The following table summarizes the mean nearest-neighbour distance, formation energy, maximum zone-centre phonon frequency without LO shift and minimum optical phonon frequency calculated for 9 crystals that contain gallium, where every calculation used PET-MAD-S 1.6 in UPET 0.3.1.

| crystal | mean nearest-neighbour distance (Å) | formation energy (eV/atom) | max. phonon at Γ, no LO shift (cm⁻¹) | min. optical phonon at Γ (cm⁻¹) |
|---|---|---|---|---|
| GaBiN2 (P-4m2) | 2.088 | 0.359 | 534.6 | 126.6 |
| ScAlGaN3 (P3m1) | 2.102 | -1.264 | 740.6 | 139.9 |
| Ga7AsP6 (R3m) | 2.364 | -0.505 | 382.8 | 41.6 |
| AlGaIn2S4 (I-42m) | 2.466 | -0.814 | 459.7 | -54.7 |
| Ga4In3As7 (R3m) | 2.493 | -0.388 | 266.9 | 28.9 |
| TiGa3 (I4/mmm) | 2.669 | -0.393 | 265.5 | 87.9 |
| ZrGa3Ir4 (Im-3m) | 2.691 | -0.568 | 250.8 | 70.5 |
| LaGa3Au (I-4m2) | 2.695 | -0.707 | 220.6 | 26.2 |
| Ti6Al5Ga (C2/m) | 2.796 | -0.479 | 342.1 | 138.2 |

Of all entries, ScAlGaN3 shows the highest maximum zone-centre phonon frequency without LO shift, 740.6 cm⁻¹, and LaGa3Au the lowest, 220.6 cm⁻¹. The maximum zone-centre phonon frequency without LO shift tends to decrease as the mean nearest-neighbour distance increases, so that crystals whose mean nearest-neighbour distance is larger mostly show a lower maximum zone-centre phonon frequency without LO shift.

Not all pairs follow the trend. For Ti6Al5Ga, the mean nearest-neighbour distance is larger than for TiGa3 (2.796 Å against 2.669 Å), while the maximum zone-centre phonon frequency without LO shift of Ti6Al5Ga (342.1 cm⁻¹) is higher than that of TiGa3 (265.5 cm⁻¹). For the 3 crystals that contain aluminium, the mean maximum zone-centre phonon frequency without LO shift amounts to 514.1 cm⁻¹, whereas the other crystals have a mean of 320.2 cm⁻¹. Negative entries among the phonon frequencies in this table stand for imaginary modes, and their presence means that the corresponding structure is unstable in this form.